# Surface energy and mean nearest-neighbour distance for a set of films that contain iridium

The table below lists the surface energy and mean nearest-neighbour distance of 9 films that contain iridium, all calculated with PET-OMat-S in UPET 0.3.1.

```json
[
  {"crystal": "IrO2(001)", "crystal structure": "rutile", "film": "6.4 Å", "surface energy (J/m²)": 2.162, "mean nearest-neighbour distance (Å)": 1.9221},
  {"crystal": "CoIrSi2(001)", "crystal structure": "P2_1", "film": "13.7 Å", "surface energy (J/m²)": 1.402, "mean nearest-neighbour distance (Å)": 2.3554},
  {"crystal": "Co6Ir(10-11)", "crystal structure": "R-3", "film": "4.2 Å", "surface energy (J/m²)": 2.562, "mean nearest-neighbour distance (Å)": 2.3836},
  {"crystal": "Co4Ir(001)", "crystal structure": "C2/m", "film": "10.7 Å", "surface energy (J/m²)": 2.701, "mean nearest-neighbour distance (Å)": 2.4600},
  {"crystal": "LaIrP(110)", "crystal structure": "I4_1md", "film": "7.3 Å", "surface energy (J/m²)": 1.015, "mean nearest-neighbour distance (Å)": 2.5455},
  {"crystal": "GaIr2Pb(11-20)", "crystal structure": "P-6m2", "film": "5.9 Å", "surface energy (J/m²)": 1.104, "mean nearest-neighbour distance (Å)": 2.5728},
  {"crystal": "IrTe2(001)", "crystal structure": "Pa-3", "film": "6.5 Å", "surface energy (J/m²)": 0.384, "mean nearest-neighbour distance (Å)": 2.6284},
  {"crystal": "IrSbTe(100)", "crystal structure": "Pca2_1", "film": "16.0 Å", "surface energy (J/m²)": 0.938, "mean nearest-neighbour distance (Å)": 2.6323},
  {"crystal": "IrSn4(001)", "crystal structure": "Ccce", "film": "12.6 Å", "surface energy (J/m²)": 0.755, "mean nearest-neighbour distance (Å)": 2.7017}
]
```

The mean nearest-neighbour distance is largest for IrSn4(001), at 2.7017 Å, and smallest for IrO2(001), at 1.9221 Å. Crystals with a larger mean nearest-neighbour distance tend to have a lower surface energy, though the trend is not strict. The trend breaks for Co4Ir(001) relative to IrO2(001), where a larger mean nearest-neighbour distance (2.4600 Å rather than 1.9221 Å) comes with a surface energy that is higher, namely 2.701 J/m² rather than 2.162 J/m². CoIrSi2(001) and Co6Ir(10-11) are close in mean nearest-neighbour distance (2.3554 Å compared with 2.3836 Å) while their surface energy values, 1.402 J/m² and 2.562 J/m², are well apart.